**Table of ionisation energy and band gap for films with (100) faces**

Calculations with r2SCAN, carried out in GPAW, gave the ionisation energy and band gap of 9 films with (100) faces shown in the table.

| crystal | crystal structure | film | ionisation energy (eV) | band gap (eV) |
|---|---|---|---|---|
| ZrHfO4(100) | Cmmm | 6.8 Å | 7.697 | 4.6 |
| HfO2(100) | I4_1/amd | 6.0 Å | 6.710 | 4.6 |
| Ca3H2I4(100) | I4/mmm | 4.5 Å | 6.522 | 3.2 |
| ZnCdTe2(100) | Pmn2_1 | 9.0 Å | 5.648 | 2.3 |
| AlInP2(100) | P-4m2 | 10.0 Å | 5.541 | 1.2 |
| YOF(100) | P4/nmm | 9.5 Å | 5.069 | 4.2 |
| In3SbAsP(100) | Imm2 | 4.4 Å | 4.964 | 1.3 |
| YScInN3(100) | C2/m | 9.8 Å | 3.268 | 1.1 |
| RbO(100) | Immm | 6.2 Å | 2.125 | 1.3 |

On the whole, the ionisation energy and the band gap rose together: crystals whose ionisation energy was higher mostly also had a larger band gap. Compared with YOF(100), ZnCdTe2(100) had a higher ionisation energy (5.648 eV against 5.069 eV) but a smaller band gap (2.3 eV against 4.2 eV), contrary to the trend. The highest ionisation energy in the set belonged to ZrHfO4(100), at 7.697 eV, while RbO(100) had the lowest ionisation energy, at 2.125 eV.